## Calculated minimum direct gaps of crystals that contain sulfur

For 15 crystals that contain sulfur, this entry gives minimum direct gaps as obtained from LDA calculations in FLEUR MaX-R8.1. The crystal structures had been relaxed with r2SCAN before these calculations. The mean atomic mass is not a calculated result. It follows from the chemical formula.

| crystal | structure | minimum direct gap (eV) | mean atomic mass (u) |
|---|---|---|---|
| CdS | P6_3mc | 0.8 | 72 |
| Na3SbS4 | I-43m | 1.8 | 40 |
| ZnCd3S4 | I-42m | 1.0 | 66 |
| Pb2SeS | R-3m | 0.3 | 131 |
| Zn3CdTe2S2 | Cmm2 | 0.5 | 78 |
| Pb2SeS | P4/nmm | 0.3 | 131 |
| GaTlS2 | I4/mcm | 0.6 | 85 |
| Pb4Se3S | P-6m2 | 1.0 | 137 |
| BaSrCu2S2F2 | P4mm | 1.5 | 57 |
| ZnS | P6_3mc | 1.9 | 49 |
| Cd3TeSeS | Imm2 | 0.2 | 96 |
| Cd4Se3S | P3m1 | 0.4 | 90 |
| AlGaCu2S4 | I-42m | 0.8 | 44 |
| PtS | P4_2/mmc | 0.4 | 114 |
| CdS | zinc blende | 0.8 | 72 |

In this set the minimum direct gap is largest for ZnS (1.9 eV) and smallest for Cd3TeSeS (0.2 eV). The mean atomic mass and the minimum direct gap mostly move in opposite directions in this table. Compared with Zn3CdTe2S2, Pb4Se3S has a higher mean atomic mass, 137 u against 78 u. Even so, its minimum direct gap of 1.0 eV is larger than that of Zn3CdTe2S2, 0.5 eV.